The table gives calculated values for 13 crystals of three elements. It shows the band gap, longitudinal speed of sound, volume per atom and density. We used GAM in VASP 6.6.1 for all of them.

| crystal | band gap (eV) | longitudinal speed of sound (km/s) | volume per atom (Å³) | density (g/cm³) |
|---|---|---|---|---|
| SrIrAs (P6_3/mmc) | 0.00 | 3.674 | 24.2 | 8.11 |
| SrRhAs (P6_3/mmc) | 0.00 | 3.910 | 24.2 | 6.06 |
| NiPt2Sn (P4/mmm) | 0.00 | 4.345 | 15.6 | 15.10 |
| SrCa2Se3 (P-3m1) | 2.26 | 4.532 | 29.1 | 3.84 |
| Mg4Se3S (P-43m) | 2.72 | 4.940 | 26.3 | 2.89 |
| IrGeP (Pmn2_1) | 0.00 | 5.385 | 16.0 | 10.21 |
| SrCa2S3 (P-3m1) | 2.70 | 5.883 | 25.2 | 2.90 |
| TaAl3Ni2 (P4/mmm) | 0.00 | 6.066 | 13.5 | 7.79 |
| Be3CuS4 (P-43m) | 0.00 | 6.407 | 15.8 | 2.87 |
| Al2CoNi (Heusler) | 0.00 | 6.843 | 11.9 | 6.00 |
| NbAl3Ni2 (P4/mmm) | 0.00 | 6.848 | 13.5 | 5.97 |
| AgPN2 (I-42d) | 2.15 | 6.878 | 11.5 | 6.03 |
| SrB2C2 (I4/mcm) | 0.54 | 8.254 | 12.0 | 3.70 |

In the table, the longitudinal speed of sound ranges from 3.674 km/s for SrIrAs to 8.254 km/s for SrB2C2. So SrB2C2 has the highest longitudinal speed of sound and SrIrAs the lowest longitudinal speed of sound. Crystals with a higher longitudinal speed of sound mostly have a smaller volume per atom. This is a trend, not a strict rule. Compare SrCa2S3 with NiPt2Sn. The longitudinal speed of sound is higher for SrCa2S3 (5.883 km/s) than for NiPt2Sn (4.345 km/s). But the volume per atom of SrCa2S3 (25.2 Å³) is larger than that of NiPt2Sn (15.6 Å³). One more exception is SrCa2Se3 compared with SrIrAs. Its longitudinal speed of sound is higher, 4.532 km/s against 3.674 km/s. Its volume per atom is larger, 29.1 Å³ against 24.2 Å³.